**Calculated outward shift of the neighbours, maximum gap near the Fermi level and maximum shift of a host atom for point defects in crystals that contain selenium**

For 8 point defects in crystals that contain selenium, outward shift of the neighbours, maximum gap near the Fermi level and maximum shift of a host atom were computed with GFN1-xTB, using tblite 0.8.0, and are collected below.

| crystal | crystal structure | defect | mean outward shift of neighbours (Å) | max. gap near the Fermi level (eV) | max. shift of a host atom (Å) |
|---|---|---|---|---|---|
| WSeS | R3m | S-on-Se antisite, cell of 36 atoms | -0.01 | 1.54 | 0.03 |
| PtSe2 | – | Pt-on-Se antisite, sheet, cell of 36 atoms | -0.02 | 1.06 | 0.03 |
| W3MoSe6S2 | P3m1 | Mo-on-W antisite (site 3 of 3), cell of 36 atoms | 0.03 | 0.73 | 0.03 |
| WMo3Se8 | Pmm2 | W-on-Mo antisite (site 1 of 3), cell of 24 atoms | -0.04 | 1.18 | 0.04 |
| WMoSe2S2 | Cm | W-on-Mo antisite (next to 5 S and 1 Se), cell of 24 atoms | -0.04 | 0.98 | 0.04 |
| W4SeS7 | P3m1 | S vacancy (site 1 of 7), cell of 47 atoms | -0.06 | 0.24 | 0.07 |
| W4Se7S | P3m1 | Se vacancy (site 4 of 7), cell of 35 atoms | -0.15 | 0.55 | 0.18 |
| ZrSe2 | P2_1/c | Se vacancy (4-fold site), cell of 23 atoms | 0.09 | 0.67 | 0.40 |

Of all entries, the S-on-Se antisite in WSeS comes out with the largest maximum gap near the Fermi level (1.54 eV) and the S vacancy in W4SeS7 with the smallest maximum gap near the Fermi level (0.24 eV). On the whole, maximum gap near the Fermi level and maximum shift of a host atom move in opposite directions. Where the maximum gap near the Fermi level is larger, the maximum shift of a host atom is mostly smaller. Not every pair follows the tendency. The maximum gap near the Fermi level of the W-on-Mo antisite in WMo3Se8 is larger than that of the Mo-on-W antisite in W3MoSe6S2 (1.18 eV versus 0.73 eV), while its maximum shift of a host atom of 0.04 Å is larger than the 0.03 Å of the Mo-on-W antisite in W3MoSe6S2.